This table gives calculated density of states near the Fermi level and outward shift of the neighbours for 8 point defects in crystals that contain nitrogen. The method is PBEsol, and the calculations were done in VASP 6.6.1.

```
crystal,crystal structure,defect,DOS within 0.4 eV of the Fermi level (states/eV per atom),mean outward shift of neighbours (Å)
AlIn3PN3,P3m1,"P vacancy, cell of 31 atoms",0.15,-0.186
Hf2Nb2PC2N,I4/mmm,"N-on-P antisite, cell of 32 atoms",0.40,-0.143
LiTa2InN4,I-4m2,"Ta-on-Li antisite, cell of 32 atoms",0.23,-0.021
WMo3N4,P-6m2,"Mo vacancy (site 2 of 2), cell of 31 atoms",0.38,0.003
W2MoN3,Amm2,"Mo-on-W antisite (site 2 of 2), cell of 30 atoms",0.53,0.026
Nb2CN,Imma,"C vacancy (site 2 of 2), cell of 31 atoms",0.38,0.034
Ti3CN2,I4/mmm,"Ti vacancy (next to 4 C and 2 N), cell of 29 atoms",0.31,0.040
Zr6C5N,P-3m1,"Zr vacancy (site 1 of 3), cell of 35 atoms",0.21,0.139
```

Knowing the density of states near the Fermi level of a crystal here says little about its outward shift of the neighbours. The density of states near the Fermi level is highest for the Mo-on-W antisite in W2MoN3, at 0.53 states/eV per atom, and lowest for the P vacancy in AlIn3PN3, at 0.15 states/eV per atom.